**Table of formation energy, maximum zone-centre phonon frequency without LO shift and volume per atom for crystals that contain nitrogen**

Calculations with PET-OMat-S+D3(BJ) in UPET provided the formation energy, maximum zone-centre phonon frequency without LO shift and volume per atom of the 7 crystals that contain nitrogen in the table.

| crystal | structure | formation energy (eV/atom) | max. phonon at Γ, no LO shift (cm⁻¹) | volume per atom (Å³) |
|---|---|---|---|---|
| H4C8N | P-1 | 0.047 | 3153.16 | 10.034 |
| MgSnN2 | P3m1 | −0.411 | 645.50 | 14.081 |
| YScAl2N4 | P4mm | −1.509 | 805.60 | 10.908 |
| YSc2GaN4 | Cm | −1.525 | 632.10 | 11.745 |
| Ti4BrN4Cl3 | Fmm2 | −1.677 | 779.93 | 16.882 |
| Zr2BrN2Cl | Pmm2 | −1.924 | 646.14 | 20.410 |
| Hf2BrN2Cl | Pmm2 | −1.987 | 681.43 | 20.013 |

The formation energy ranges from −1.987 eV/atom for Hf2BrN2Cl to 0.047 eV/atom for H4C8N. With some exceptions, the crystals with a higher formation energy are those with a smaller volume per atom. Compared with YScAl2N4, MgSnN2 has a higher formation energy (−0.411 eV/atom against −1.509 eV/atom) and nevertheless a larger volume per atom (14.081 Å³ against 10.908 Å³). The 3 crystals that contain chlorine have a mean formation energy of −1.863 eV/atom, compared with −0.849 eV/atom for the others.